The table lists the surface energy, electron affinity and band gap of 8 films that contain aluminium, all calculated with r2SCAN in GPAW 26.7.0.

| crystal | crystal structure | film | surface energy (J/m²) | electron affinity (eV) | band gap (eV) |
|---|---|---|---|---|---|
| AlN(110) | zinc blende | 18.6 Å | 2.5 | 2.47 | 3.35 |
| AlBN2(010) | Cm | 6.7 Å | 2.2 | 2.65 | 2.51 |
| Al2AsN(010) | Cm | 8.9 Å | 0.5 | 3.69 | 0.88 |
| AlP(11-20) | wurtzite | 7.7 Å | 0.9 | 3.82 | 2.30 |
| AlInAs2(11-20) | P3m1 | 10.4 Å | 0.6 | 3.86 | 1.54 |
| Al2PN(100) | P-4m2 | 12.4 Å | 1.0 | 4.00 | 0.99 |
| AlInAsP(11-20) | P3m1 | 6.2 Å | 0.7 | 4.28 | 1.43 |
| Al4GaAs5(010) | Cm | 6.0 Å | 0.9 | 4.94 | 0.65 |

The largest electron affinity belongs to Al4GaAs5(010) (4.94 eV), the smallest electron affinity to AlN(110) (2.47 eV). In general, the band gap is smaller where the electron affinity is larger, though not in every case. The tendency does not hold for AlInAs2(11-20) and Al2AsN(010). The electron affinity of AlInAs2(11-20) is larger (3.86 eV against 3.69 eV), but its band gap is larger (1.54 eV against 0.88 eV). Among the 4 crystals that contain nitrogen, the mean electron affinity is 3.20 eV. The other crystals give a mean of 4.22 eV.